Computed maximum zone-centre phonon frequency without LO shift, formation energy and mean nearest-neighbour distance for a set of crystals that contain tin

Listed in the table are the maximum zone-centre phonon frequency without LO shift, formation energy and mean nearest-neighbour distance of 11 crystals that contain tin, computed with PET-OMat-S using the UPET 0.3.1 code.

```
crystal,structure,"max. phonon at Γ, no LO shift (cm⁻¹)",formation energy (eV/atom),mean nearest-neighbour distance (Å)
Si4Sn3C9,P3m1,1201.7,1.02,1.8594
Zr5SnN6,C2/m,461.1,-1.31,2.2605
Si4Ge7Sn,Cm,438.1,0.05,2.4371
HfPt2SnS8,C2/m,332.8,-0.63,2.4437
SiSn3,P6_3mc,312.3,0.12,2.6932
Mn2ReSn,Heusler,239.7,0.28,2.6315
Zn2Ni3Sn2,C2/m,238.8,-0.14,2.5013
MnAlPtSn,F-43m,210.4,-0.08,2.8315
Ni2AgSn,Heusler,198.2,-0.05,2.6733
GeSnPb,Imm2,196.1,0.17,2.7575
Zn3SnSe4,P4/mmm,168.7,-0.37,2.6528
```

The formation energy is highest for Si4Sn3C9 (1.02 eV/atom) and lowest for Zr5SnN6 (−1.31 eV/atom). We looked for a connection between formation energy and mean nearest-neighbour distance in these data but found none that is clear.